# Results for point defects in crystals that contain selenium: maximum shift of a host atom and gap between filled and empty levels

For 18 point defects in crystals that contain selenium, maximum shift of a host atom and gap between filled and empty levels were calculated with r2SCAN in the unnamed plane-wave code. The table sums up what came out.

```
crystal       crystal structure                                                                        defect  max. shift of a host atom (Å)  gap between filled and empty levels (eV)
Ge2SnTe2Se                   Cm                                    Te vacancy (site 2 of 2), cell of 23 atoms                           2.24                                       0.4
BaLiAgGeSe4                 I-4                                             Li interstitial, cell of 33 atoms                           2.01                                       0.0
Sn3Pb3Te4Se2                P-1                                             Sn interstitial, cell of 37 atoms                           1.47                                       0.2
Zn2TeSe                   P-4m2                                           Zn-on-Te antisite, cell of 32 atoms                           0.64                                       1.3
Tl3AsSe3                    R3m                                                  Se vacancy, cell of 27 atoms                           0.46                                       0.5
Zr2Sn2SeS7                   Cm                              Sn-on-S antisite (site 2 of 5), cell of 24 atoms                           0.43                                       0.0
NaLuSeS                  I4_1md                                                   S vacancy, cell of 31 atoms                           0.20                                       0.2
ZnCdTeSe                     Cm                             Zn-on-Cd antisite (site 2 of 3), cell of 24 atoms                           0.17                                       0.6
CdHg2Te2Se                 P3m1                   Se-on-Te antisite (next to 1 Cd and 3 Hg), cell of 24 atoms                           0.16                                       0.0
SnPb6Se6S                   R3m                                    Pb vacancy (site 3 of 6), cell of 41 atoms                           0.16                                       0.0
GaCuSeS                      Cc  S-on-Se antisite, +0.75% biaxial strain in the (001) plane, cell of 32 atoms                           0.16                                       0.8
ZnSe                        R3m                                    Zn vacancy (site 2 of 4), cell of 31 atoms                           0.14                                       0.0
Zn2SeS                     P3m1                              S-on-Se antisite (site 1 of 2), cell of 32 atoms                           0.09                                       2.1
MgCdSeS                    P3m1                                           Mg-on-Cd antisite, cell of 36 atoms                           0.08                                       2.1
Pb3SeS2                    C2/m                              Se-on-S antisite (site 3 of 3), cell of 36 atoms                           0.06                                       0.7
GaInCdSe4                   I-4                                           In-on-Cd antisite, cell of 35 atoms                           0.05                                       0.0
SnPb3Se4                  Pm-3m                   Sn-on-Se antisite (next to 4 Pb and 2 Sn), cell of 32 atoms                           0.04                                       0.0
KMo3Se3                  P6_3/m                                                   K vacancy, cell of 27 atoms                           0.02                                       0.0
```

We could not find any clear link between maximum shift of a host atom and gap between filled and empty levels in these results.